For 7 crystals of space group Amm2 that contain sulfur, the volume per atom and band gap given below were calculated at the PBEsol level using GPAW.

```
crystal       volume per atom (Å³)  band gap (eV)
TiSnPb2S6                     27.0            1.0
AgBiS2                        21.9            0.0
AuBiS2                        21.3            0.0
Li2Ga4CuAgS8                  19.8            1.2
CuBiS2                        19.6            0.0
Nb3Ag2TeS6                    18.8            0.0
Na4CrSO8                      13.1            2.8
```

The volume per atom and the band gap of these crystals do not appear to be related in any systematic way. With volume per atom values of 19.8 Å³ and 19.6 Å³, Li2Ga4CuAgS8 and CuBiS2 are close in this respect. Their band gap, however, is 1.2 eV and 0.0 eV respectively. For CuBiS2 19.6 Å³, AgBiS2 21.9 Å³, AuBiS2 21.3 Å³, the volume per atom shows no steady trend as the varying element descends its group.